Crystals of three elements: volume per atom and formation energy

For 8 crystals of three elements, volume per atom and formation energy were calculated with PET-OMAD-S, using UPET. The results are collected below. The mean atomic mass needs no calculation, since it follows from each formula.

| crystal | volume per atom (Å³) | formation energy (eV/atom) | mean atomic mass (u) |
|---|---|---|---|
| CdHg2Te3 (Cm) | 34.5 | −0.21 | 149.40 |
| Ga4InSb5 (R3m) | 29.7 | −0.10 | 100.25 |
| TiTaSi (P4/nmm) | 16.3 | −0.56 | 85.63 |
| Ge3TeSe2 (P2/m) | 22.9 | −0.17 | 83.91 |
| Ga3SbAs2 (P3m1) | 24.6 | −0.22 | 80.13 |
| HfZnN2 (P3m1) | 11.8 | −1.12 | 67.97 |
| V6AlSb (Pm-3) | 14.0 | −0.20 | 56.80 |
| Mg2Be9Ga (P-62m) | 10.9 | 0.33 | 16.62 |

The volume per atom ranges from 10.9 Å³ for Mg2Be9Ga to 34.5 Å³ for CdHg2Te3. A higher mean atomic mass tends to come with a larger volume per atom. TiTaSi and Ga3SbAs2 go against this. TiTaSi has the higher mean atomic mass (85.63 u against 80.13 u), yet its volume per atom, 16.3 Å³, is smaller than that of Ga3SbAs2, 24.6 Å³.